Volume per atom and band gap in crystals of space group R-3m

The table lists the volume per atom and band gap of 7 crystals of space group R-3m, all calculated with r2SCAN+rVV10 in the unnamed code.

| crystal | volume per atom (Å³) | band gap (eV) |
|---|---|---|
| HfS2 | 24.56 | 1.4 |
| ZrS2 | 25.05 | 1.2 |
| AlSiS | 21.43 | 1.1 |
| Bi2Te2Se | 32.96 | 0.5 |
| Cd2SeS | 21.28 | 0.2 |
| TiS2 | 21.16 | 0.2 |
| Nb2V3Mo | 15.48 | 0.0 |

The volume per atom and the band gap mostly go up together in this table. Compare Bi2Te2Se and HfS2. The volume per atom of Bi2Te2Se is larger, 32.96 Å³ against 24.56 Å³, but its band gap is smaller: 0.5 eV against 1.4 eV. The volume per atom ranges from 15.48 Å³ for Nb2V3Mo to 32.96 Å³ for Bi2Te2Se.